### Calculated Debye temperature and volume per atom for crystals of space group Pmn2_1

Debye temperature and volume per atom were calculated for 9 crystals of space group Pmn2_1 with MACE-MPA-0 in MACE and are collected below.

| crystal | elastic Debye temperature (K) | volume per atom (Å³) |
|---|---|---|
| Al2PN | 574.3 | 14.817 |
| MnRuP2 | 541.1 | 12.471 |
| FeCoAs2 | 458.2 | 13.380 |
| HfCo2MoSi2 | 457.7 | 13.315 |
| Ga2PN | 361.1 | 16.041 |
| NiPdGe2 | 307.9 | 15.155 |
| NiCuPdSn | 282.1 | 14.543 |
| CuAgSb2Se4 | 164.2 | 26.378 |
| CsRbPb2Br6 | 103.3 | 39.615 |

In most rows a higher Debye temperature goes with a smaller volume per atom. Counterexample: Debye temperature of Al2PN is higher than that of HfCo2MoSi2 (574.3 K, 457.7 K), yet the volume per atom of Al2PN is larger (14.817 Å³, 13.315 Å³). Of all entries, CsRbPb2Br6 has the largest volume per atom and MnRuP2 the smallest (39.615 Å³ and 12.471 Å³).